## Crystals that contain nickel: maximum zone-centre phonon frequency without LO shift and longitudinal speed of sound

The table below lists the maximum zone-centre phonon frequency without LO shift and longitudinal speed of sound of 10 crystals that contain nickel, all calculated with MACE-MPA-0 in MACE.

```
crystal	structure	max. phonon at Γ, no LO shift (cm⁻¹)	longitudinal speed of sound (km/s)
CoNi3B2	Fmm2	487	6.9
Ni7Ru	Fm-3m	256	6.1
Ni3Cu	Cu3Au type	262	5.7
Ni3Pd	P-6m2	272	5.6
NiIr2Ru	P3m1	236	5.5
Ni12Sn3Sb	Pmm2	231	5.0
Fe3NiCuPt	Pm	242	4.9
In2Ni3Sn	P6/mmm	224	4.6
In2Ni3Ag	P6/mmm	211	4.1
NiAg2Hg	C2/m	172	3.1
```

If you compare two crystals from the table, the one with the higher longitudinal speed of sound usually also has the higher maximum zone-centre phonon frequency without LO shift. An example that breaks the trend is Ni7Ru, which has a higher longitudinal speed of sound than Ni3Pd (6.1 km/s and 5.6 km/s) but a maximum zone-centre phonon frequency without LO shift that is lower (256 cm⁻¹ and 272 cm⁻¹). In the maximum zone-centre phonon frequency without LO shift column the two ends are CoNi3B2 and NiAg2Hg: CoNi3B2 has the highest maximum zone-centre phonon frequency without LO shift with 487 cm⁻¹, and NiAg2Hg the lowest maximum zone-centre phonon frequency without LO shift with 172 cm⁻¹.